Computed formation energy, band gap and mean nearest-neighbour distance across crystals that contain zinc

Calculations with LDA in VASP 6.6.1 give the formation energy, band gap and mean nearest-neighbour distance shown here. The set holds 15 crystals that contain zinc.

| crystal | formation energy (eV/atom) | band gap (eV) | mean nearest-neighbour distance (Å) |
|---|---|---|---|
| Zn4Si3GeSb8 (P-4) | 0.050 | 0.2 | 2.586 |
| ZnGeN2 (Ima2) | -0.019 | 0.0 | 1.843 |
| ZnHgPd6 (P-6m2) | -0.197 | 0.0 | 2.719 |
| Li6Zn2Ni6GeSn (Fmm2) | -0.210 | 0.0 | 2.448 |
| HgZnTe2 (P3m1) | -0.234 | 0.0 | 2.673 |
| Na6ZnSb2 (C2/m) | -0.267 | 0.0 | 2.946 |
| Mg3Zn3P4 (P-43m) | -0.274 | 0.7 | 2.462 |
| RbZn2AsSe (I-4m2) | -0.386 | 0.0 | 2.534 |
| ZnCd3Te2Se2 (P3m1) | -0.438 | 0.2 | 2.611 |
| Li6Zn2Pd6GeSn (Fmm2) | -0.460 | 0.0 | 2.562 |
| MgZn3Hg2Se6 (P31m) | -0.569 | 0.5 | 2.465 |
| Mg3ZnTe4 (P-4m2) | -0.715 | 1.9 | 2.709 |
| Zn3SeS2 (Cc) | -0.812 | 1.8 | 2.314 |
| ZnCdW2O8 (P2) | -2.216 | 2.8 | 1.886 |
| Sr3CaZn2W2O12 (P1) | -2.849 | 3.0 | 2.032 |

Compare the two ends. Zn4Si3GeSb8 shows the highest formation energy, 0.050 eV/atom. Sr3CaZn2W2O12 shows the lowest formation energy, -2.849 eV/atom. Crystals with a larger band gap mostly have a lower formation energy. The trend is not strict. Take Zn4Si3GeSb8 and Na6ZnSb2. Zn4Si3GeSb8 has the larger band gap, 0.2 eV against 0.0 eV. But its formation energy is higher, 0.050 eV/atom against -0.267 eV/atom. Mg3Zn3P4 and Li6Zn2Pd6GeSn also break the pattern. Mg3Zn3P4 has the larger band gap, 0.7 eV against 0.0 eV. Yet its formation energy is higher: -0.274 eV/atom against -0.460 eV/atom.

With LDA, calculated band gaps tend to be smaller than measured values.